### The Debye temperature, band gap and longitudinal speed of sound of crystals that contain magnesium

Below are 8 crystals that contain magnesium with their Debye temperature, band gap and longitudinal speed of sound. Every value comes from a WC calculation in SIESTA.

| crystal | structure | elastic Debye temperature (K) | band gap (eV) | longitudinal speed of sound (km/s) |
|---|---|---|---|---|
| MgZnO2 | Pmc2_1 | 446.51 | 2.025 | 6.69 |
| Mg8SiGe3 | Pm-3m | 476.96 | 0.350 | 6.47 |
| MgAl3 | Cmmm | 479.43 | 0.000 | 6.79 |
| MgGeN2 | R3m | 556.42 | 0.000 | 7.08 |
| Mg3SeO2 | P-3m1 | 504.70 | 0.000 | 6.66 |
| Mg2ZnCdSe4 | P-42m | 218.56 | 1.639 | 4.10 |
| MgTe | NiAs type | 249.83 | 0.868 | 4.13 |
| Mg8Si3Ge | Pm-3m | 543.42 | 0.207 | 7.36 |

As a rule, though not without exceptions, a higher Debye temperature goes with a smaller band gap in this table. The tendency does not hold for Mg8Si3Ge and MgAl3. The Debye temperature of Mg8Si3Ge is higher (543.42 K against 479.43 K), but its band gap is larger (0.207 eV against 0.000 eV). Averaged over the 3 crystals that contain germanium, the band gap is 0.186 eV. For the remaining crystals it is 0.906 eV.